This data set lists the minimum optical phonon frequency, lattice parameter a, entropy at 298 K and Grüneisen parameter of 18 crystals with the Heusler structure, all calculated with PET-OMAD-S in UPET.

```
crystal,min. optical phonon at Γ (cm⁻¹),a (Å),entropy at 298 K (J/(K·mol of atoms)),Grüneisen parameter at 300 K
ScAlAu2,67.7,6.5039,43.6,2.664
YInPd2,78.3,6.6878,43.6,2.504
LiAlAu2,78.4,6.2061,36.6,2.361
ZrInAu2,82.6,6.7144,47.8,2.570
HfInPd2,91.4,6.5053,43.5,2.567
ScAlAg2,97.5,6.5079,37.6,2.156
YCu2Pb,111.2,6.6564,44.2,2.265
LiIn2Ir,125.3,6.4466,36.3,1.966
LiAlCu2,128.9,5.8153,28.3,1.755
ZrInCu2,130.6,6.3427,37.7,2.050
TiNbMo2,151.8,6.3233,31.1,1.655
LiGa2Rh,161.6,5.9840,31.4,1.971
LiGa2Ru,166.6,5.9817,31.4,1.871
VInFe2,178.9,5.8874,28.0,2.101
TiNbRu2,180.2,6.1926,31.1,1.935
V2RuW,208.7,6.0175,27.1,1.627
TiAlRu2,213.5,6.0184,25.9,1.745
AlGaCo2,225.4,5.6598,24.9,1.801
```

As a general tendency, the entropy at 298 K is lower where the minimum optical phonon frequency is higher. YCu2Pb and LiAlAu2 go against this tendency. The minimum optical phonon frequency of YCu2Pb (111.2 cm⁻¹) is higher than that of LiAlAu2 (78.4 cm⁻¹), yet its entropy at 298 K (44.2 J/(K·mol of atoms)) is higher than the entropy at 298 K of LiAlAu2 (36.6 J/(K·mol of atoms)). LiAlCu2 and ZrInCu2 are a useful pair to compare. Their minimum optical phonon frequency is nearly equal, 128.9 cm⁻¹ and 130.6 cm⁻¹, while the entropy at 298 K differs clearly, 28.3 J/(K·mol of atoms) and 37.7 J/(K·mol of atoms).